Listed below are the maximum atomic spin moment and maximum gap near the Fermi level of 7 antimony-doped crystals. All values were calculated at the PBEsol level, with VASP used throughout.

```
crystal    crystal structure                      defect  max. spin moment of an atom (μB)  max. gap near the Fermi level (eV)
MnS                     R-3m  Sb-doped, cell of 28 atoms                              4.05                                 0.2
Cs2MgZnF6              Fm-3m  Sb-doped, cell of 40 atoms                              0.35                                 4.7
K3Na3B2S6                P-1  Sb-doped, cell of 28 atoms                              0.29                                 1.2
SnF2                P4_12_12  Sb-doped, cell of 24 atoms                              0.28                                 2.1
Si3N4                   P31c  Sb-doped, cell of 28 atoms                              0.22                                 1.6
SiGe2SnO8                 C2  Sb-doped, cell of 24 atoms                              0.22                                 1.6
LuScSi2O7                 C2  Sb-doped, cell of 44 atoms                              0.21                                 2.0
```

For the crystals listed, the maximum gap near the Fermi level does not follow the maximum atomic spin moment in any evident way.